With GPAW 26.7.0, the density of states near the Fermi level, maximum atomic spin moment and work function were computed at the PBE level for 6 films with (110) faces, which are collected in the following table.

```json
[
  {"crystal": "FePd(110)", "crystal structure": "P4/mmm", "film": "15.3 Å", "DOS within 0.2 eV of the Fermi level (states/eV per atom)": 0.82, "max. spin moment of an atom (μB)": 3.075, "work function (eV)": 4.507},
  {"crystal": "Fe(110)", "crystal structure": "bcc", "film": "12.0 Å", "DOS within 0.2 eV of the Fermi level (states/eV per atom)": 1.08, "max. spin moment of an atom (μB)": 2.516, "work function (eV)": 4.790},
  {"crystal": "Fe3Ru2(110)", "crystal structure": "–", "film": "10 Å, Ru at the surface", "DOS within 0.2 eV of the Fermi level (states/eV per atom)": 1.22, "max. spin moment of an atom (μB)": 2.446, "work function (eV)": 5.141},
  {"crystal": "CoPt(110)", "crystal structure": "P4/mmm", "film": "9.5 Å", "DOS within 0.2 eV of the Fermi level (states/eV per atom)": 1.39, "max. spin moment of an atom (μB)": 2.066, "work function (eV)": 5.056},
  {"crystal": "ScTaFeCo(110)", "crystal structure": "P4mm", "film": "4.3 Å", "DOS within 0.2 eV of the Fermi level (states/eV per atom)": 1.09, "max. spin moment of an atom (μB)": 1.167, "work function (eV)": 3.900},
  {"crystal": "Ni5Pt(110)", "crystal structure": "Pmmm", "film": "6.3 Å", "DOS within 0.2 eV of the Fermi level (states/eV per atom)": 1.82, "max. spin moment of an atom (μB)": 0.842, "work function (eV)": 5.117}
]
```

Crystals with a higher density of states near the Fermi level tend to have a smaller maximum atomic spin moment. Against this tendency, the maximum atomic spin moment of Fe3Ru2(110) (2.446 μB) is larger than that of ScTaFeCo(110) (1.167 μB), even though the density of states near the Fermi level of Fe3Ru2(110) (1.22 states/eV per atom) is higher than that of ScTaFeCo(110) (1.09 states/eV per atom). Although the density of states near the Fermi level is almost equal for Fe(110) and ScTaFeCo(110), at 1.08 states/eV per atom and 1.09 states/eV per atom, the maximum atomic spin moment differs markedly: 2.516 μB for Fe(110) against 1.167 μB for ScTaFeCo(110).